Listed below are defect formation energy and maximum atomic spin moment of 8 titanium vacancies. Every value was calculated with PBE using Quantum ESPRESSO 7.5.

\begin{tabular}{lrrrr}
\hline
crystal & crystal structure & defect & defect formation energy (eV) & max. spin moment of an atom (μB) \\
\hline
HfTiO4 & Pmn2\_1 & Ti vacancy, cell of 23 atoms & 15.314 & 0.6 \\
TiO2 & Pnma & Ti vacancy, cell of 23 atoms & 15.603 & 0.7 \\
HfTiS4 & – & Ti vacancy, sheet, cell of 35 atoms & 7.790 & 0.3 \\
BaTiO3 & Amm2 & Ti vacancy, cell of 29 atoms & 13.868 & 0.4 \\
TiSiO4 & Pnc2 & Ti vacancy, cell of 23 atoms & 14.063 & 0.6 \\
TiVO4 & Cmmm & Ti vacancy, +1\% biaxial strain in the (001) plane, cell of 23 atoms & 7.656 & 0.0 \\
KLaTi2O6 & Amm2 & Ti vacancy, cell of 29 atoms & 14.235 & 0.6 \\
TiZn2O4 & P4\_122 & Ti vacancy, cell of 27 atoms & 13.215 & 0.6 \\
\hline
\end{tabular}

Looking at the defect formation energy alone, the range runs from 7.656 eV for the Ti vacancy in TiVO4 to 15.603 eV for the Ti vacancy in TiO2. In most cases, the defect formation energy is higher where the maximum atomic spin moment is larger. Compare the Ti vacancy in TiZn2O4 with the Ti vacancy in BaTiO3: the Ti vacancy in TiZn2O4 has the larger maximum atomic spin moment, 0.6 μB against 0.4 μB, and still its defect formation energy (13.215 eV) is lower than that of the Ti vacancy in BaTiO3 (13.868 eV).

Here every defect is neutral, and atoms are taken from or added to the pure elements.